Crystals of space group F-43m that contain iridium: calculated density, lattice parameter a and formation energy

We calculated the density, lattice parameter a and formation energy of 16 crystals of space group F-43m that contain iridium with LDA in VASP. The results are collected in the table below. Only the mean atomic mass does not come from the calculations. It is computed from the formula.

```
crystal   density (g/cm³)  mean atomic mass (u)   a (Å)  formation energy (eV/atom)
MgZrAlIr            8.665                    84  6.3545                     −0.6833
LiCoIrSi           10.983                    72  5.5728                     −0.6273
TaMnAlIr           13.840                   114  6.0222                     −0.6035
TiTaIrMo           14.172                   129  6.2343                     −0.5905
ZrTiIrMo           11.230                   107  6.3222                     −0.5619
MgZrInIr           10.170                   106  6.5108                     −0.5475
TiVIrMo            11.555                    97  6.0591                     −0.5448
ZrAlIr4            15.390                   148  7.2612                     −0.3747
MgZrTlIr           12.070                   128  6.5563                     −0.3409
ZrInIr4            16.434                   162  7.3312                     −0.3236
TaAlAgIr           13.701                   127  6.2683                     −0.2907
FeCoIrSi           11.931                    84  5.7138                     −0.2898
ZrZnIr4            16.145                   154  7.2479                     −0.2701
ZrGaIr4            16.067                   155  7.2709                     −0.2530
ZrAgIr4            16.697                   161  7.2752                     −0.2158
ZrHgIr4            17.933                   177  7.3240                     −0.2154
```

The largest lattice parameter a in the table belongs to ZrInIr4 (7.3312 Å), and the smallest to LiCoIrSi (5.5728 Å). As a rule of thumb for this table, the higher the mean atomic mass, the larger the lattice parameter a. Not every pair of crystals follows it. TaMnAlIr and MgZrAlIr do not follow this tendency. TaMnAlIr has the higher mean atomic mass (114 u against 84 u), but its lattice parameter a is smaller (6.0222 Å against 6.3545 Å). The 10 crystals that contain zirconium have a mean lattice parameter a of 6.9454 Å. The mean for the other crystals is 5.9784 Å. The series ZrAlIr4 7.2612 Å, ZrGaIr4 7.2709 Å, ZrInIr4 7.3312 Å differs in one element only, which moves down a group of the periodic table. Along the series the lattice parameter a increases at every step. Volumes calculated with LDA are usually slightly smaller than measured ones. The densities are therefore slightly too high.